Calculated with PBEsol+DMFT in w2dynamics 1.1.5 on the bands of Quantum ESPRESSO 7.5, the maximum instantaneous d-shell moment and maximum lasting d-shell moment of 7 crystals of two elements are collected in the table below. Relaxation of the crystal structures had been done beforehand with rev-vdW-DF2. The DMFT results are for the paramagnetic state at 600 K. The mean atomic mass is not a calculated result but follows from the formula.

```
crystal	structure	max. instantaneous moment of a d shell (μB)	mean atomic mass (u)	max. lasting moment of a d shell (μB)
NbS2	R3m	1.69	52.34	0.3
NbSe2	R3m	1.72	83.62	0.3
VS2	R3m	1.82	38.35	0.4
VSe2	CdI2 type	1.92	69.63	0.5
VSe2	R3m	1.92	69.63	0.6
VTe2	P6_3mc	2.11	102.05	0.9
CrCl3	R-3	3.21	39.59	3.0
```

Among these crystals, CrCl3 has the largest maximum instantaneous d-shell moment, at 3.21 μB, while NbS2 has the smallest, at 1.69 μB. The maximum lasting d-shell moment and the maximum instantaneous d-shell moment tend to rise together: crystals with a larger maximum lasting d-shell moment mostly show a larger maximum instantaneous d-shell moment.